For 7 crystals with the cubic perovskite structure, the band gap, density and lattice parameter a were calculated with rev-vdW-DF2 using VASP. The results are collected in the following table.

| crystal | band gap (eV) | density (g/cm³) | a (Å) |
|---|---|---|---|
| BaMoO3 | 0.000 | 7.0 | 4.05 |
| MnBiO3 | 0.000 | 8.9 | 3.87 |
| LaMnO3 | 0.000 | 7.0 | 3.87 |
| MoPbO3 | 0.000 | 9.1 | 4.00 |
| PbTiO3 | 1.626 | 8.2 | 3.95 |
| LaScO3 | 2.844 | 5.8 | 4.05 |
| BaZrO3 | 3.160 | 6.1 | 4.21 |

In general, the band gap is smaller where the density is higher. Against this tendency, PbTiO3 has a higher density than BaMoO3 (8.2 g/cm³ and 7.0 g/cm³) but a larger band gap (1.626 eV and 0.000 eV). Among the entries, MoPbO3 has the highest density, at 9.1 g/cm³, and LaScO3 has the lowest density, at 5.8 g/cm³.